### Table of crystals of four elements with formation energy and Debye temperature

I computed formation energy and Debye temperature for 8 crystals of four elements with PET-OMAD-S, using UPET. The results are in the table. I took the mean atomic mass from the formula, not from the calculations.

| crystal | formation energy (eV/atom) | mean atomic mass (u) | elastic Debye temperature (K) |
|---|---|---|---|
| CuAuSnBi (P3m1) | -0.0574 | 147.1 | 175 |
| Cd2SiSnAs4 (Aem2) | -0.0695 | 83.9 | 239 |
| BaHfInSi2 (Cmmm) | -0.3013 | 97.4 | 206 |
| TaWCN (P31m) | -0.6849 | 97.7 | 572 |
| KLiCdTe2 (I-4m2) | -0.8307 | 82.7 | 139 |
| Zr3Si2GeN8 (Pm) | -0.9961 | 36.8 | 392 |
| Y2Sc2InN5 (C2/m) | -1.5151 | 45.3 | 615 |
| Y2Sc2GaN5 (C2/m) | -1.5285 | 40.7 | 611 |

The Debye temperature and the formation energy tend to move in opposite directions here. Cd2SiSnAs4 and KLiCdTe2 go against this. Cd2SiSnAs4 has the higher Debye temperature (239 K against 139 K), yet its formation energy is higher: -0.0695 eV/atom against -0.8307 eV/atom. The Debye temperature is highest for Y2Sc2InN5, with 615 K, and lowest for KLiCdTe2, with 139 K.